### Crystals of space group Amm2: density and mean nearest-neighbour distance

We run VASP 6.6.1 with PBEsol on 11 crystals of space group Amm2 and report their calculated density and mean nearest-neighbour distance in the table.

| crystal | density (g/cm³) | mean nearest-neighbour distance (Å) |
|---|---|---|
| TiNbAl3Co | 5.3 | 2.65 |
| SnTeO5 | 5.5 | 1.91 |
| CoAuSe2 | 8.2 | 2.38 |
| Sr2Au2BiP | 8.6 | 2.86 |
| CsPbI3 | 5.1 | 3.30 |
| NiCu3Ag2Sn2 | 9.6 | 2.66 |
| Ga4In4TeSe6S | 5.7 | 2.59 |
| HfTiW2Si8 | 7.9 | 2.51 |
| HfSnPb2S6 | 6.0 | 2.50 |
| Hf4ZnCdO10 | 8.0 | 2.02 |
| Zn3GaNi3Sb | 8.7 | 2.51 |

Across the table, the mean nearest-neighbour distance gives no clear guide to the density.